## Crystals of four elements: calculated minimum optical phonon frequency, band gap and maximum zone-centre phonon frequency without LO shift

The following values of minimum optical phonon frequency, band gap and maximum zone-centre phonon frequency without LO shift were obtained from r2SCAN calculations in the unnamed code for 6 crystals of four elements.

```
crystal,min. optical phonon at Γ (cm⁻¹),band gap (eV),"max. phonon at Γ, no LO shift (cm⁻¹)"
LiAgB2O4 (I-4),127.5,3.19,957.2
ScAl2InO6 (Cm),97.0,4.01,805.4
Ba2ZrGeO6 (Fm-3m),132.0,4.49,752.5
Na4Mg2CS2 (P4/mmm),90.5,0.00,387.7
HfZnCu2S4 (I-42m),66.6,1.47,372.6
CdPbTeSe (P3m1),19.9,1.00,166.9
```

The maximum zone-centre phonon frequency without LO shift is highest for LiAgB2O4, at 957.2 cm⁻¹, and lowest for CdPbTeSe, at 166.9 cm⁻¹. In most cases, the crystals with a higher maximum zone-centre phonon frequency without LO shift are also those with a higher minimum optical phonon frequency. An exception is found in LiAgB2O4 and Ba2ZrGeO6: although the maximum zone-centre phonon frequency without LO shift of LiAgB2O4 is higher (957.2 cm⁻¹ against 752.5 cm⁻¹), its minimum optical phonon frequency is lower than that of Ba2ZrGeO6 (127.5 cm⁻¹ against 132.0 cm⁻¹).